**Bulk modulus, minimum direct gap and maximum zone-centre phonon frequency without LO shift of crystals with the half-Heusler structure that contain antimony, as calculated**

What you see in the table are the bulk modulus, minimum direct gap and maximum zone-centre phonon frequency without LO shift of 6 crystals with the half-Heusler structure that contain antimony, calculated with PBEsol using GPAW 26.7.0.

| crystal | bulk modulus (GPa) | minimum direct gap (eV) | max. phonon at Γ, no LO shift (cm⁻¹) |
|---|---|---|---|
| TaFeSb | 192 | 1.533 | 280.8 |
| NbFeSb | 184 | 1.220 | 273.9 |
| ScPtSb | 125 | 0.939 | 228.7 |
| ScPdSb | 112 | 1.202 | 219.9 |
| LuNiSb | 109 | 1.230 | 197.5 |
| LuPdSb | 105 | 0.700 | 162.8 |

Of all the crystals here, TaFeSb has the highest bulk modulus, at 192 GPa, and LuPdSb has the lowest, at 105 GPa. Whichever of the two you sort by, maximum zone-centre phonon frequency without LO shift or bulk modulus, the sequence of crystals is the same.